Computed outward shift of the neighbours, defect formation energy, maximum shift of a host atom and maximum gap near the Fermi level in point defects in crystals that contain gallium

The following 10 point defects in crystals that contain gallium are listed with their outward shift of the neighbours, defect formation energy, maximum shift of a host atom and maximum gap near the Fermi level, as calculated with LDA in the program CP2K.

| crystal | crystal structure | defect | mean outward shift of neighbours (Å) | defect formation energy (eV) | max. shift of a host atom (Å) | max. gap near the Fermi level (eV) |
|---|---|---|---|---|---|---|
| GaIn3Se3S | P3m1 | In-on-Ga antisite, cell of 32 atoms | 0.1 | 0.059 | 0.17 | 0.368 |
| GaInS2 | P-6m2 | Ga vacancy, cell of 31 atoms | 0.1 | 3.276 | 1.10 | 0.318 |
| Ga4TeSeS2 | R3m | S-on-Se antisite, cell of 32 atoms | 0.0 | −0.357 | 0.04 | 0.260 |
| Ga2In2AsP3 | R3m | P-on-As antisite, cell of 32 atoms | −0.1 | −0.219 | 0.07 | 0.238 |
| MgAlGaO4 | R3m | Al-on-Ga antisite, cell of 28 atoms | −0.1 | −3.311 | 0.06 | 3.078 |
| Ga3InSe4 | P3m1 | Se vacancy (site 2 of 4), cell of 31 atoms | −0.1 | 3.084 | 0.12 | 0.336 |
| Al6GaSb2As5 | R3m | As-on-Sb antisite (next to 4 Al), cell of 42 atoms | −0.1 | −0.809 | 0.14 | 0.245 |
| GaAlAs2 | Cm | As vacancy (site 4 of 4), cell of 35 atoms | −0.2 | 3.668 | 0.44 | 0.445 |
| Ga2InAsP2 | Cm | In vacancy, cell of 35 atoms | −0.3 | 3.883 | 0.31 | 0.757 |
| Ga2Cd3O6 | R3m | O vacancy (site 2 of 6), cell of 32 atoms | −0.3 | 1.844 | 0.31 | 0.511 |

The largest maximum shift of a host atom in the table belongs to the Ga vacancy in GaInS2 (1.10 Å), the smallest to the S-on-Se antisite in Ga4TeSeS2 (0.04 Å). The maximum shift of a host atom generally follows the defect formation energy. A higher defect formation energy usually comes with a larger maximum shift of a host atom, though not in every case. The P-on-As antisite in Ga2In2AsP3 and the As-on-Sb antisite in Al6GaSb2As5 go against this tendency. The defect formation energy of the P-on-As antisite in Ga2In2AsP3 is higher (−0.219 eV against −0.809 eV), while its maximum shift of a host atom is smaller: 0.07 Å against 0.14 Å. The Se vacancy in Ga3InSe4 is another exception: it has the higher defect formation energy (3.084 eV against 0.059 eV for the In-on-Ga antisite in GaIn3Se3S), yet its maximum shift of a host atom is smaller, at 0.12 Å compared with 0.17 Å. The defects are neutral, and their energies are for atoms exchanged with the pure elements.